## Comparison of point defects in crystals that contain zirconium by maximum shift of a host atom, gap between filled and empty levels and defect formation energy

The table lists maximum shift of a host atom, gap between filled and empty levels and defect formation energy for 15 point defects in crystals that contain zirconium, calculated with PBE in Quantum ESPRESSO 7.5.

| crystal | crystal structure | defect | max. shift of a host atom (Å) | gap between filled and empty levels (eV) | defect formation energy (eV) |
|---|---|---|---|---|---|
| ZrHf3O8 | I-42m | Zr-on-Hf antisite (site 1 of 2), cell of 24 atoms | 0.020 | 4.4 | 0.291 |
| Zr3N4 | Fd-3m | N vacancy, cell of 27 atoms | 0.113 | 0.0 | 3.062 |
| ZrTi3O8 | Pm | O vacancy (site 7 of 8), cell of 23 atoms | 0.164 | 0.5 | 5.845 |
| Zr2HfTiO8 | Cmm2 | Ti-on-Zr antisite (site 1 of 2), cell of 24 atoms | 0.199 | 2.5 | 1.343 |
| Zr2HfSiO8 | Cmm2 | O vacancy (site 2 of 4), cell of 23 atoms | 0.200 | 0.2 | 6.371 |
| ZrHfO4 | P-4m2 | Zr vacancy, +2.4% biaxial strain in the (001) plane, cell of 23 atoms | 0.213 | 0.3 | 15.534 |
| ZrHfSi2O8 | I-4m2 | O vacancy (site 1 of 2), cell of 35 atoms | 0.217 | 2.8 | 5.636 |
| ZrTi2Pb3O9 | Pmm2 | O vacancy (site 4 of 6), cell of 29 atoms | 0.229 | 0.6 | 4.904 |
| ZrO2 | I4_1/amd | Zr vacancy, cell of 29 atoms | 0.249 | 0.5 | 6.976 |
| Zr3Ge3N8 | R3 | N vacancy (next to 1 Ge and 2 Zr), cell of 27 atoms | 0.295 | 0.1 | 2.172 |
| Zr2SiGeO8 | I-4 | Si-on-Zr antisite (site 1 of 2), cell of 24 atoms | 0.382 | 2.8 | 6.447 |
| Ca2ZrHfS6 | R3 | Zr interstitial, cell of 31 atoms | 0.435 | 0.1 | -1.002 |
| Zr2HfGeS8 | P-42m | S vacancy (4-fold site), cell of 23 atoms | 0.480 | 0.9 | 0.983 |
| BaZrO3 | Cmmm | Ba-on-Zr antisite, +0.8% biaxial strain in the (110) plane, cell of 30 atoms | 1.425 | 3.2 | 9.192 |
| ZrHf2TiO8 | Pm | Hf interstitial, cell of 25 atoms | 1.649 | 0.0 | 2.733 |

Sorted by gap between filled and empty levels, the crystals show no clear pattern in defect formation energy. The defect formation energy is highest for the Zr vacancy in ZrHfO4, at 15.534 eV, and lowest for the Zr interstitial in Ca2ZrHfS6, at -1.002 eV. All defects here carry no charge, and their energies assume exchange of atoms with the pure elements.